**Worked example: elastic constant C13, minimum optical phonon frequency and elastic constant C11 of crystals of space group P3m1**

We start from a table of 16 crystals of space group P3m1. For each one it gives the elastic constant C13, minimum optical phonon frequency and elastic constant C11, as calculated with PET-MAD-S 1.6 in UPET.

| crystal | C13 (GPa) | min. optical phonon at Γ (cm⁻¹) | C11 (GPa) |
|---|---|---|---|
| Ge2SnPb5C4 | 11.5 | 12 | 84.9 |
| Zn2Ga5Ge | 44.4 | 22 | 79.5 |
| Ga5SbAs2N4 | 28.4 | 24 | 170.7 |
| NbSi2Ge2C | 124.1 | 30 | 106.4 |
| Si3Ge2Sn3C4 | 48.4 | 31 | 186.8 |
| Mg6TeSe2S3 | 34.8 | 33 | 75.9 |
| Si3Sn4C | 40.6 | 35 | 26.6 |
| LiCuIBr | 19.8 | 36 | 47.0 |
| AlGa4BiN6 | 78.8 | 38 | 311.1 |
| Al2GaBSb4 | 26.9 | 43 | 100.5 |
| Al2SbP3 | 25.6 | 47 | 108.7 |
| Na3Li3As2 | 3.5 | 52 | 39.3 |
| Ga3AsPN | 49.1 | 67 | 154.7 |
| Al3AsPN | 57.1 | 85 | 143.8 |
| TaVSi | 151.2 | 146 | 212.5 |
| B3AsPN | 66.6 | 161 | 288.8 |

The highest elastic constant C13 in the table is that of TaVSi, at 151.2 GPa. At the other end stands Na3Li3As2, with 3.5 GPa. As a rule, the elastic constant C13 and the elastic constant C11 rise together here, although the rule need not hold for every pair. Not every pair follows this. Although NbSi2Ge2C has a higher elastic constant C13 than Si3Ge2Sn3C4 (124.1 GPa against 48.4 GPa), its elastic constant C11 is lower (106.4 GPa against 186.8 GPa). When one element is replaced by the one below it in the periodic table, the elastic constant C13 goes down each time (B3AsPN 66.6 GPa, Al3AsPN 57.1 GPa, Ga3AsPN 49.1 GPa). If we separate the 4 crystals that contain silicon from the rest, the mean elastic constant C13 is 91.1 GPa for the first group and 37.2 GPa for the second.

It is worth remembering that calculations like these do not show which of the crystals can be made. Some exist only on paper.